## Comparing outward shift of the neighbours, maximum shift of a host atom and defect formation energy across point defects in crystals that contain antimony

To get a feel for how such data can be read, we start from a table of 11 point defects in crystals that contain antimony. Their outward shift of the neighbours, maximum shift of a host atom and defect formation energy were calculated with MACE-MPA-0 in MACE.

<table>
<tr><th>crystal</th><th>crystal structure</th><th>defect</th><th>mean outward shift of neighbours (Å)</th><th>max. shift of a host atom (Å)</th><th>defect formation energy (eV)</th></tr>
<tr><td>Ga2SbAs</td><td>P3m1</td><td>As vacancy (site 1 of 3), cell of 35 atoms</td><td>-0.2</td><td>0.659</td><td>2.547</td></tr>
<tr><td>GaIn3Sb2As2</td><td>R3m</td><td>Ga vacancy, cell of 31 atoms</td><td>-0.3</td><td>0.307</td><td>1.443</td></tr>
<tr><td>AlInSbP</td><td>P3m1</td><td>P-on-Al antisite, cell of 36 atoms</td><td>-0.1</td><td>0.099</td><td>1.584</td></tr>
<tr><td>In4SbP3</td><td>I-42m</td><td>P-on-Sb antisite, cell of 32 atoms</td><td>-0.2</td><td>0.175</td><td>-0.244</td></tr>
<tr><td>In3SbP2</td><td>P3m1</td><td>Sb vacancy, cell of 23 atoms</td><td>-0.5</td><td>0.628</td><td>1.137</td></tr>
<tr><td>Al3SbAsP</td><td>P3m1</td><td>As vacancy, cell of 23 atoms</td><td>-0.4</td><td>0.509</td><td>3.280</td></tr>
<tr><td>AlGaSbP</td><td>R3m</td><td>Ga vacancy, cell of 27 atoms</td><td>-0.3</td><td>0.433</td><td>1.227</td></tr>
<tr><td>InAlSb2</td><td>P3m1</td><td>Al-on-In antisite (site 1 of 3), cell of 36 atoms</td><td>-0.1</td><td>0.178</td><td>-0.178</td></tr>
<tr><td>Ag5HgSbO6</td><td>P-31c</td><td>Sb-on-Ag antisite (3-fold site), cell of 26 atoms</td><td>-0.1</td><td>0.247</td><td>-0.550</td></tr>
<tr><td>Na3SbO3</td><td>I-43m</td><td>O vacancy, cell of 27 atoms</td><td>0.0</td><td>0.278</td><td>4.271</td></tr>
<tr><td>InSb3Te3Se3</td><td>–</td><td>Te-on-Se antisite (site 2 of 3), sheet, cell of 20 atoms</td><td>0.0</td><td>0.041</td><td>0.178</td></tr>
</table>

As a rule of thumb for this table, a larger outward shift of the neighbours mostly comes with a smaller maximum shift of a host atom, even if not every pair of crystals follows it. We should not expect the rule to hold for every pair. For the O vacancy in Na3SbO3 and the P-on-Sb antisite in In4SbP3, the outward shift of the neighbours values are 0.0 Å and -0.2 Å, so the O vacancy in Na3SbO3 has the larger one, but the maximum shift of a host atom values are 0.278 Å and 0.175 Å, and the maximum shift of a host atom of the O vacancy in Na3SbO3 is larger. We see the same kind of exception when we compare the As vacancy in Ga2SbAs with the Ga vacancy in GaIn3Sb2As2. The outward shift of the neighbours of the As vacancy in Ga2SbAs is larger, -0.2 Å rather than -0.3 Å, but its maximum shift of a host atom is larger, with 0.659 Å for the As vacancy in Ga2SbAs and 0.307 Å for the Ga vacancy in GaIn3Sb2As2. It can also help to split the table into groups. The 3 crystals that contain arsenic have a mean maximum shift of a host atom of 0.492 Å, while the rest have a mean of 0.260 Å. In this example the defects carry no charge, and their energies are for atoms exchanged with the pure elements.